**Calculated maximum zone-centre phonon frequency without LO shift and mean nearest-neighbour distance of crystals that contain tin**

The table lists the maximum zone-centre phonon frequency without LO shift and mean nearest-neighbour distance of 6 crystals that contain tin, calculated with PBE in SIESTA. The calculations do not provide the mean atomic mass. It is obtained from the formula of each crystal.

```
crystal   structure  max. phonon at Γ, no LO shift (cm⁻¹)  mean atomic mass (u)  mean nearest-neighbour distance (Å)
LiMgAuSn      F-43m                                334.63                    87                                 2.91
ZnSnO2          R3m                                485.71                    54                                 2.09
In2Sn5         C2/m                                 96.42                   118                                 3.26
RuSn2        rutile                                241.77                   113                                 2.64
ZrSnS4         Cmmm                                364.96                    56                                 2.55
Li2CdSn     Heusler                                338.63                    61                                 2.90
```

The largest mean nearest-neighbour distance in the table belongs to In2Sn5, at 3.26 Å, and the smallest mean nearest-neighbour distance to ZnSnO2, at 2.09 Å. A higher maximum zone-centre phonon frequency without LO shift generally goes with a smaller mean nearest-neighbour distance, although not in every case. LiMgAuSn and RuSn2 run against this tendency. LiMgAuSn has the higher maximum zone-centre phonon frequency without LO shift of the two (334.63 cm⁻¹ against 241.77 cm⁻¹), yet its mean nearest-neighbour distance is larger (2.91 Å against 2.64 Å).